## Maximum atomic spin moment and distance to the site's neighbours computed for point defects in crystals that contain yttrium

For 11 point defects in crystals that contain yttrium, the table gives the maximum atomic spin moment and distance to the site's neighbours as calculated in VASP 6.6.1 at the r2SCAN level.

```
crystal    crystal structure                      defect  max. spin moment of an atom (μB)  mean distance to neighbours (Å)
YGa2N3                  P3m1  Mn-doped, cell of 24 atoms                               3.7                             2.02
Y2CoRu3                 R-3m                      25% Hf                               1.6                             3.07
Na3CaYSe4              P-43m  Ti-doped, cell of 36 atoms                               0.9                             2.55
YScF6                  Fm-3m  Zr-doped, cell of 32 atoms                               0.6                             2.10
Y2O3                   P-3m1                     11.1% N                               0.6                             2.59
Y2ScIn3N6                 C2                     16.7% C                               0.4                             2.41
YSc3Al2N6                 Cm                     5.56% C                               0.3                             2.32
YHSe                   P-6m2  Sb-doped, cell of 24 atoms                               0.3                             3.02
YNbO4                   C2/c  Zr-doped, cell of 24 atoms                               0.2                             2.02
YBiO4               I4_1/amd  Ba-doped, cell of 24 atoms                               0.2                             2.61
YVO4                  I4_1/a  Hf-doped, cell of 24 atoms                               0.2                             1.96
```

Sorting the rows by distance to the site's neighbours leaves the maximum atomic spin moment without any recognisable pattern. Y2CoRu3 with 25% Hf has the largest distance to the site's neighbours in the table, 3.07 Å, and Hf-doped YVO4 has the smallest distance to the site's neighbours, 1.96 Å.